### Calculated band gap, net spin moment per atom and surface energy of films that contain oxygen

The table below lists the band gap, net spin moment per atom and surface energy of 7 films that contain oxygen, all calculated with PBE in Quantum ESPRESSO 7.5.

```
crystal,crystal structure,film,band gap (eV),net moment per atom (μB),surface energy (J/m²)
NbVO4(100),Imm2,8.0 Å,0.00,0.333,0.47
LiLa2RuO6(010),P2_1/c,11.6 Å,0.48,0.300,1.03
TiVO4(010),Pmn2_1,3.7 Å,0.00,0.150,0.40
Li2CrO3(001),C2/c,7.0 Å,0.34,0.333,1.20
NbCrO4(110),I4_1md,9.4 Å,0.80,0.500,0.89
VO2(001),C2/m,18.5 Å,0.00,0.333,0.36
TiCrO4(010),Cmmm,6.5 Å,0.00,0.333,0.35
```

Li2CrO3(001) stands out with the highest surface energy in the table (1.20 J/m²), while the lowest surface energy belongs to TiCrO4(010) (0.35 J/m²). Crystals with a larger band gap tend to have a higher surface energy as well, although the trend is not strict. Look at NbCrO4(110) and Li2CrO3(001) to see that the rule is not strict: NbCrO4(110) has a larger band gap (0.80 eV against 0.34 eV), but a lower surface energy (0.89 J/m² against 1.20 J/m²). If we separate out the 3 crystals that contain vanadium, their surface energy averages 0.41 J/m², against 0.87 J/m² for the others.